### Point defects in crystals that contain titanium and their maximum shift of a host atom, outward shift of the neighbours and density of states near the Fermi level

The maximum shift of a host atom, outward shift of the neighbours and density of states near the Fermi level shown here for 6 point defects in crystals that contain titanium were not measured but calculated, with PBEsol as implemented in the unnamed code.

```
crystal,crystal structure,defect,max. shift of a host atom (Å),mean outward shift of neighbours (Å),DOS within 0.4 eV of the Fermi level (states/eV per atom)
TiNbAl12W2,Pmmm,"Nb-on-W antisite, cell of 32 atoms",0.024,0.01,0.3
Hf3TiN4,C2/m,"Hf vacancy (site 3 of 4), cell of 47 atoms",0.133,0.04,0.3
Ti3NbSi3Ge,Pm,"Si vacancy (site 2 of 3), cell of 31 atoms",0.109,-0.03,0.7
Hf2Ti2C3N,R-3m,"Hf vacancy, cell of 31 atoms",0.071,0.06,0.3
Ti3PtSi4,Pm,"Ti vacancy (site 2 of 3), cell of 31 atoms",0.166,-0.09,0.6
TiSi2,Cmcm,"Ti vacancy, cell of 29 atoms",0.172,-0.09,0.3
```

The largest maximum shift of a host atom in the table was found for the Ti vacancy in TiSi2 (0.172 Å), the smallest for the Nb-on-W antisite in TiNbAl12W2 (0.024 Å). In most cases, a larger outward shift of the neighbours was accompanied by a smaller maximum shift of a host atom. An exception to this tendency was the Hf vacancy in Hf3TiN4: its outward shift of the neighbours was larger than that of the Nb-on-W antisite in TiNbAl12W2 (0.04 Å against 0.01 Å), yet its maximum shift of a host atom was larger (0.133 Å against 0.024 Å). The 3 crystals that contain silicon had a mean maximum shift of a host atom of 0.149 Å, against 0.076 Å for the others.